# Computed elastic constant C11, density and elastic constant C13 for a set of crystals of two elements

We report the elastic constant C11, density and elastic constant C13 of 9 crystals of two elements, calculated at the HSE06 level with the unnamed code.

```
crystal          C11 (GPa)  density (g/cm³)  C13 (GPa)
SnO2 (I-42d)            36             3.58      12.82
TiO2 (rutile)          302             4.29     172.07
SrO (NiAs type)        157             5.10      29.42
AlCu2 (I4/mmm)         143             6.73      97.35
CoGe2 (I4/mcm)         321             8.41      90.21
HfO2 (rutile)          284             9.26     153.00
WSi2 (I4/mmm)          468             9.94      99.18
IrSn (P6/mmm)          320            13.17      92.82
WB (I4_1/amd)          621            15.74     245.56
```

WB shows the highest elastic constant C11 of the set (621 GPa). At the other end lies SnO2, with 36 GPa. On the whole, the data show a positive tendency, with a higher density mostly found alongside a higher elastic constant C11. TiO2 and AlCu2 run counter to this tendency. The elastic constant C11 of TiO2 (302 GPa) exceeds that of AlCu2 (143 GPa), whereas the density of TiO2 (4.29 g/cm³) is lower than that of AlCu2 (6.73 g/cm³). Among the 4 crystals that contain oxygen, the mean elastic constant C11 is 195 GPa. The remaining crystals have a mean of 375 GPa.